## Films with (100) faces that contain indium: work function, mean nearest-neighbour distance and surface energy

The table lists work function, mean nearest-neighbour distance and surface energy for 16 films with (100) faces that contain indium, calculated with PBEsol in the unnamed code.

```
crystal         crystal structure    film  work function (eV)  mean nearest-neighbour distance (Å)  surface energy (J/m²)
InTlBi2(100)                 Pmma   4.8 Å                 3.9                               3.2285                  0.312
InSnBi(100)                  I4mm   9.0 Å                 4.0                               3.2088                  0.464
In(100)                    I4/mmm  16.8 Å                 3.9                               3.2269                  0.482
La4InTe3(100)              I4/mmm   9.6 Å                 3.2                               3.1357                  0.562
In5Ag2(100)                  C2/m   5.0 Å                 4.0                               2.9849                  0.608
In4CuAg(100)                 I422   6.8 Å                 4.2                               2.7223                  0.647
In2Ag(100)                 I4/mcm  10.2 Å                 3.9                               2.8314                  0.760
Hf2In5(100)                P4/mbm   5.1 Å                 4.2                               3.0185                  1.128
InNiPdSb(100)              Pmn2_1   7.3 Å                 4.5                               2.5419                  1.180
La2InNi2(100)              P4/mbm  15.0 Å                 2.7                               2.6980                  1.212
InNiAg(100)                  I4mm   4.7 Å                 4.4                               2.6021                  1.375
In3Ru(100)               P4_2/mnm  14.0 Å                 4.1                               2.6549                  1.548
AlIn2BN4(100)                 I-4   4.6 Å                 4.2                               1.7515                  1.701
Ti2InNi2(100)            P4_2/mnm  10.3 Å                 3.9                               2.4763                  2.182
YSc2In2N5(100)               C2/m   4.7 Å                 5.0                               2.1224                  2.238
Sc3In2N5(100)                C2/m   4.6 Å                 5.0                               2.1157                  2.406
```

The mean nearest-neighbour distance is largest for InTlBi2(100) at 3.2285 Å and smallest for AlIn2BN4(100) at 1.7515 Å. Crystals with a larger mean nearest-neighbour distance mostly have a lower surface energy. Compare Hf2In5(100) with In4CuAg(100): mean nearest-neighbour distance 3.0185 Å and 2.7223 Å, surface energy 1.128 J/m² and 0.647 J/m². Here the larger mean nearest-neighbour distance comes with the higher surface energy.